We calculated the density of states near the Fermi level and substitution energy of 12 point defects in crystals that contain hafnium. The method was LDA, and the program was Quantum ESPRESSO 7.5.

```
crystal     crystal structure                      defect  DOS within 0.4 eV of the Fermi level (states/eV per atom)  substitution energy (eV)
HfC                 rock salt   N-doped, cell of 32 atoms                                                      0.146                    -2.822
MgHfP2                   R-3m  Se-doped, cell of 28 atoms                                                      0.192                    -0.926
ZrHfN2                  P-3m1  Sc-doped, cell of 32 atoms                                                      0.250                    -0.190
Hf3Si3P8                 Imm2  Zr-doped, cell of 28 atoms                                                      0.349                    -0.021
HfTi3Si8                 C222  Zr-doped, cell of 24 atoms                                                      0.333                     0.110
HfTaC2                   R-3m  Ti-doped, cell of 28 atoms                                                      0.271                     0.380
ZrHf2TiSi8                 Pm  As-doped, cell of 24 atoms                                                      0.303                     0.443
ZrHfCN                    R3m   P-doped, cell of 28 atoms                                                      0.243                     1.074
HfTaN2                  P-6m2   C-doped, cell of 36 atoms                                                      0.333                     2.014
HfN                 rock salt  Mo-doped, cell of 32 atoms                                                      0.284                     2.974
Hf3CN2                  P-3m1  Si-doped, cell of 24 atoms                                                      0.277                     4.213
HfTiC2                   R-3m  Ag-doped, cell of 28 atoms                                                      0.221                     7.049
```

No clear trend links the substitution energy to the density of states near the Fermi level here. Of all crystals listed, Ag-doped HfTiC2 has the highest substitution energy (7.049 eV). N-doped HfC has the lowest substitution energy (-2.822 eV).

Each defect is neutral. The energies are computed with the pure elements as the source and sink of exchanged atoms.